The table below covers 12 crystals of two elements. Its columns give the Fermi velocity and density of states near the Fermi level. None of these values was measured. They come from revPBE calculations in GPAW. The structures used here come from an earlier relaxation with PBEsol. The mean atomic mass is not a calculated result. It follows from the formula.

```
crystal             mean Fermi velocity (×10⁵ m/s)  mean atomic mass (u)  DOS within 0.2 eV of the Fermi level (states/eV per atom)
AgW3 (Cmmm)                                  5.383                164.85                                                       0.61
PtSn (NiAs type)                            10.007                156.90                                                       0.36
SrBi (Cmcm)                                  4.178                148.30                                                       0.74
AlPt (P4/mmm)                                9.249                111.03                                                       0.33
RhRu (Cmmm)                                  4.022                101.99                                                       1.68
FePd3 (P4/mmm)                               4.731                 93.78                                                       0.75
NbN (rock salt)                              8.534                 53.46                                                       0.48
BAs (NiAs type)                             11.567                 42.87                                                       0.30
FeSi (zinc blende)                           1.988                 41.97                                                       1.52
FeO (P4_2/mmc)                               1.670                 35.92                                                       0.93
TiO (rock salt)                              5.783                 31.93                                                       0.60
CrB (Cmcm)                                   3.412                 31.40                                                       0.66
```

Crystals with a higher density of states near the Fermi level tend to have a lower Fermi velocity. Take RhRu and FeO. The density of states near the Fermi level of RhRu is higher, 1.68 states/eV per atom against 0.93 states/eV per atom. But its Fermi velocity is higher, 4.022 ×10⁵ m/s against 1.670 ×10⁵ m/s. The mean Fermi velocity is 2.796 ×10⁵ m/s for the 3 crystals that contain iron. It is 6.904 ×10⁵ m/s for all the others. The highest Fermi velocity belongs to BAs (11.567 ×10⁵ m/s). The lowest Fermi velocity belongs to FeO (1.670 ×10⁵ m/s).